**Calculated transverse speed of sound and volume per atom for crystals of two elements**

This table covers 7 crystals of two elements and gives transverse speed of sound and volume per atom for each. The values come from PBE calculations run in GPAW.

<table>
<tr><th>crystal</th><th>transverse speed of sound (km/s)</th><th>volume per atom (Å³)</th></tr>
<tr><td>NaPb3 (Cu3Au type)</td><td>1.147</td><td>30.142</td></tr>
<tr><td>AlSb (zinc blende)</td><td>2.669</td><td>30.056</td></tr>
<tr><td>Mg3Bi (Cu3Au type)</td><td>1.672</td><td>24.494</td></tr>
<tr><td>YAg (CsCl type)</td><td>2.013</td><td>24.129</td></tr>
<tr><td>InN (zinc blende)</td><td>2.788</td><td>15.990</td></tr>
<tr><td>AlIr (CsCl type)</td><td>2.604</td><td>13.744</td></tr>
<tr><td>Fe3Si (Fm-3m)</td><td>3.531</td><td>11.110</td></tr>
</table>

Crystals with a higher transverse speed of sound tend to have a smaller volume per atom. Compare AlSb with YAg. The transverse speed of sound is 2.669 km/s for AlSb and 2.013 km/s for YAg. The volume per atom is 30.056 Å³ and 24.129 Å³. So AlSb has the higher transverse speed of sound and yet the larger volume per atom. Fe3Si has the highest transverse speed of sound in the table, 3.531 km/s. NaPb3 has the lowest transverse speed of sound, 1.147 km/s.